### Band gaps of crystals of space group P2 that contain oxygen

The table lists band gaps for 6 crystals of space group P2 that contain oxygen, calculated with B3LYP in VASP. Structural relaxation was carried out in advance with r2SCAN, and the values were calculated for those structures. The mean atomic mass is not a result of the calculations, but follows directly from the chemical formula.

| crystal | mean atomic mass (u) | band gap (eV) |
|---|---|---|
| LuScNb2O8 | 44 | 5.4 |
| Zr2HfTiO8 | 45 | 4.8 |
| YScTaNbO8 | 45 | 5.5 |
| YScTa2O8 | 52 | 6.1 |
| LuScTa2O8 | 59 | 6.1 |
| LuScTaNbO8 | 52 | 5.6 |

In most pairs of crystals, the one with the higher mean atomic mass also has the larger band gap. The tendency does not hold for Zr2HfTiO8 and LuScNb2O8. Although the mean atomic mass of Zr2HfTiO8 is higher (45 u compared with 44 u), its band gap of 4.8 eV is smaller than the 5.4 eV of LuScNb2O8.